The densities of states near the Fermi level of crystals that contain hafnium

Listed below are 11 crystals that contain hafnium together with their densities of states near the Fermi level, as calculated with PW91 using GPAW. The crystal structures used in these calculations had previously been relaxed with PBE. The mean atomic mass requires no calculation, since it is determined by the formula alone.

```json
[
  {"crystal": "HfTiSi3Ge", "structure": "C2", "DOS within 0.2 eV of the Fermi level (states/eV per atom)": 0.352, "mean atomic mass (u)": 63.9},
  {"crystal": "HfTiCoSi2", "structure": "I-4m2", "DOS within 0.2 eV of the Fermi level (states/eV per atom)": 0.803, "mean atomic mass (u)": 68.3},
  {"crystal": "Ba2HfTaO6", "structure": "P4/mmm", "DOS within 0.2 eV of the Fermi level (states/eV per atom)": 0.201, "mean atomic mass (u)": 73.0},
  {"crystal": "HfMoN2", "structure": "P-3m1", "DOS within 0.2 eV of the Fermi level (states/eV per atom)": 0.289, "mean atomic mass (u)": 75.6},
  {"crystal": "HfTaNbC3", "structure": "I4mm", "DOS within 0.2 eV of the Fermi level (states/eV per atom)": 0.322, "mean atomic mass (u)": 81.4},
  {"crystal": "HfTiSiGe", "structure": "Pmm2", "DOS within 0.2 eV of the Fermi level (states/eV per atom)": 0.510, "mean atomic mass (u)": 81.8},
  {"crystal": "ZrHf2MoSi4", "structure": "Pmmm", "DOS within 0.2 eV of the Fermi level (states/eV per atom)": 0.572, "mean atomic mass (u)": 82.1},
  {"crystal": "HfC", "structure": "rock salt", "DOS within 0.2 eV of the Fermi level (states/eV per atom)": 0.141, "mean atomic mass (u)": 95.3},
  {"crystal": "ZrHfZn2", "structure": "P4mm", "DOS within 0.2 eV of the Fermi level (states/eV per atom)": 0.678, "mean atomic mass (u)": 100.1},
  {"crystal": "BaHfInGe2", "structure": "Cmmm", "DOS within 0.2 eV of the Fermi level (states/eV per atom)": 0.392, "mean atomic mass (u)": 115.2},
  {"crystal": "Hf2HgN2", "structure": "P4mm", "DOS within 0.2 eV of the Fermi level (states/eV per atom)": 0.420, "mean atomic mass (u)": 117.1}
]
```

- Among these crystals, HfTiCoSi2 has the highest density of states near the Fermi level, at 0.803 states/eV per atom, and HfC the lowest, at 0.141 states/eV per atom.
- Within this set, the density of states near the Fermi level does not follow the mean atomic mass in any clear way.
- The mean density of states near the Fermi level is 0.559 states/eV per atom among the 4 crystals that contain silicon and 0.349 states/eV per atom among the others.